All 7 films that contain silicon in the table were calculated in Quantum ESPRESSO with LDA, and the ionisation energy and band gap given are the resulting values.

```json
[
  {"crystal": "Si3Ge(11-20)", "crystal structure": "P3m1", "film": "7.7 Å, H-capped", "ionisation energy (eV)": 5.0, "band gap (eV)": 1.5},
  {"crystal": "Si2Ge3Sn(010)", "crystal structure": "Imm2", "film": "12.0 Å, H-capped", "ionisation energy (eV)": 4.3, "band gap (eV)": 0.5},
  {"crystal": "TiSiO4(010)", "crystal structure": "Cmmm", "film": "15.6 Å", "ionisation energy (eV)": 7.8, "band gap (eV)": 0.8},
  {"crystal": "SiGe3(10-10)", "crystal structure": "P6_3mc", "film": "3.4 Å, H-capped", "ionisation energy (eV)": 5.0, "band gap (eV)": 1.7},
  {"crystal": "SiSn(100)", "crystal structure": "Pmma", "film": "12.4 Å, H-capped", "ionisation energy (eV)": 4.5, "band gap (eV)": 0.7},
  {"crystal": "SiGe(001)", "crystal structure": "Pmma", "film": "16.5 Å, H-capped", "ionisation energy (eV)": 4.7, "band gap (eV)": 0.7},
  {"crystal": "SiO2(110)", "crystal structure": "I-4", "film": "18.5 Å", "ionisation energy (eV)": 8.1, "band gap (eV)": 3.8}
]
```

Crystals with a larger band gap mostly show a higher ionisation energy as well, with some exceptions. This does not hold for SiGe3(10-10) and TiSiO4(010). The band gap of SiGe3(10-10) is larger (1.7 eV against 0.8 eV), but its ionisation energy of 5.0 eV is lower than the 7.8 eV of TiSiO4(010).